For 10 crystals of two elements, density, mean nearest-neighbour distance and refractive index at 193 nm were calculated with PBEsol in VASP, and the table gives the results. The mean atomic mass column follows directly from each formula.

```
crystal  structure  density (g/cm³)  mean atomic mass (u)  mean nearest-neighbour distance (Å)  refractive index at 193 nm
TiO2      I4_1/amd            3.896                 26.62                               1.9299                        2.32
RuO2        rutile            7.160                 44.36                               1.9336                        2.29
LiO       P4_2/mnm            1.971                 11.47                               1.7101                        2.12
CaH2      fluorite            1.808                 14.03                               2.3242                        1.91
NbO2          Pbca            6.030                 41.63                               1.9695                        1.74
HgSe      P6_3/mmc            8.268                139.78                               2.6324                        1.51
Al2Te3      I4_1md            4.189                 87.35                               2.6059                        1.30
HgTe      P6_3/mmc            8.072                164.09                               2.8037                        1.18
TiIr     CsCl type           13.595                120.04                               2.6706                        1.12
ZnSe     rock salt            6.526                 72.18                               2.6383                        1.05
```

- Of all entries, TiO2 has the highest refractive index at 193 nm (2.32) and ZnSe the lowest (1.05).
- Where the refractive index at 193 nm is higher, the mean nearest-neighbour distance is mostly smaller.
- HgTe and ZnSe go against this tendency. The refractive index at 193 nm of HgTe is 1.18 and that of ZnSe is 1.05, but the mean nearest-neighbour distance of HgTe, 2.8037 Å, is larger than that of ZnSe, 2.6383 Å.